### Ionisation energy, electron affinity and band gap of sheets that contain bismuth

Here we have 15 sheets that contain bismuth. For each one, the ionisation energy, electron affinity and band gap were calculated with r2SCAN+rVV10 in VASP. Before these calculations, the crystal structures had been relaxed. The method for that was PBE+D3(BJ).

| crystal | form | ionisation energy (eV) | electron affinity (eV) | band gap (eV) |
|---|---|---|---|---|
| Bi2Te3 | single layer | 5.6 | 4.25 | 1.36 |
| Bi2Sb2Te5Se | 2 layers | 5.0 | 4.49 | 0.52 |
| Bi2Te2S | single layer | 5.6 | 4.39 | 1.25 |
| Bi2Se3 | 2 layers | 5.8 | 5.05 | 0.73 |
| MnBiSbTe4 | 2 layers | 4.5 | 3.98 | 0.55 |
| BiSbBr6 | 3 layers | 6.9 | 4.21 | 2.70 |
| Bi2TeSe2 | 2 layers | 5.7 | 4.76 | 0.97 |
| LiBiCl4 | single layer | 7.8 | 4.46 | 3.30 |
| BiSb3Te5Se | 2 layers | 4.9 | 4.37 | 0.50 |
| MnBi2Te2Se2 | 2 layers | 5.4 | 4.32 | 1.12 |
| BiSb3Te2Se4 | 2 layers | 5.4 | 4.68 | 0.68 |
| Bi2Se2S | single layer | 6.2 | 4.97 | 1.28 |
| BiSbI6 | 3 layers | 6.3 | 3.91 | 2.42 |
| Bi4Te4SeS | single layer | 5.6 | 4.43 | 1.20 |
| MnBi2Te4 | turned 180°, Te over Te | 4.9 | 4.03 | 0.82 |

In the table, LiBiCl4 has the largest band gap. That value is 3.30 eV. At the other end sits BiSb3Te5Se, with 0.50 eV. Put the ionisation energy next to the band gap. Where the ionisation energy is higher, the band gap is mostly larger as well. Bi2Se3 and Bi2Te3 break the pattern. The ionisation energy of Bi2Se3 is higher: 5.8 eV against 5.6 eV. But its band gap is smaller: 0.73 eV against 1.36 eV. Take the 10 crystals that contain tellurium as one group. Their band gap averages 0.90 eV. Everything else averages 2.09 eV.